So far I have finished 10 crystals that contain gallium. The table shows their band gap and density, all calculated with SCAN+rVV10 in VASP.

```
crystal	structure	band gap (eV)	density (g/cm³)
GaPd5P	P4/mmm	0.0	10.350
Li8Al3GaRh4	P-43m	0.0	4.978
GaAgO2	I-42d	0.2	6.496
AlGaPN	Pmc2_1	0.5	3.926
AlGa2InAs4	Amm2	0.6	5.041
GaAl3As4	P-43m	1.4	4.122
Ga3AsP2	I-4m2	1.6	4.587
GaInS3	Cmc2_1	2.2	4.197
GaS	Pnnm	2.2	3.821
Ga2S3	Cc	2.3	3.647
```

As far as I can see, the band gap tends to run against the density: where the density is higher, the band gap is usually smaller. I note an exception in Ga3AsP2 compared with AlGaPN: its density is higher (4.587 g/cm³ versus 3.926 g/cm³), while its band gap is larger (1.6 eV versus 0.5 eV). The 3 crystals that contain sulfur have a mean band gap of 2.2 eV, while the others average 0.6 eV.